Calculated minimum direct gap and density for a set of crystals that contain hafnium

This table gives calculated values of the minimum direct gap and density for 12 crystals that contain hafnium. The calculations used r2SCAN and were carried out in the unnamed code.

```
crystal     structure  minimum direct gap (eV)  density (g/cm³)
Hf3Sn3P5N3        P-6                     0.80            5.506
HfSi3C4          P3m1                     1.48            5.540
Sr3HfTi2O9     P4/mmm                     2.47            5.959
Zr2HfTiO8        Immm                     3.05            6.105
HfTiO4           C2/m                     3.42            6.336
ZrHfGe2O8        C2/m                     2.68            6.625
BaCaHf2O6        Amm2                     4.58            7.383
HfSn3O8          Cmmm                     2.66            7.497
HfTiO4         I4_1/a                     3.84            7.573
HfGeO4         I4_1md                     2.71            7.939
BaHf2PbO6        Amm2                     4.43            9.159
ZrHf3O8          Pmm2                     5.09            9.373
```

A higher density is, for the most part, accompanied by a larger minimum direct gap. HfSn3O8 and Zr2HfTiO8 do not follow the tendency. The density is 7.497 g/cm³ for HfSn3O8 and 6.105 g/cm³ for Zr2HfTiO8, so higher for HfSn3O8, while the minimum direct gap of HfSn3O8 (2.66 eV) is smaller than that of Zr2HfTiO8 (3.05 eV). In the comparison of HfGeO4 with BaCaHf2O6, the expected relation is again not observed: HfGeO4 shows the higher density (7.939 g/cm³ versus 7.383 g/cm³), and yet its minimum direct gap of 2.71 eV is smaller than the value of 4.58 eV for BaCaHf2O6. The minimum direct gap ranges from 0.80 eV for Hf3Sn3P5N3 to 5.09 eV for ZrHf3O8.

It should be recognized that such calculations cannot determine whether every crystal listed can actually be prepared. Several are known only from theory.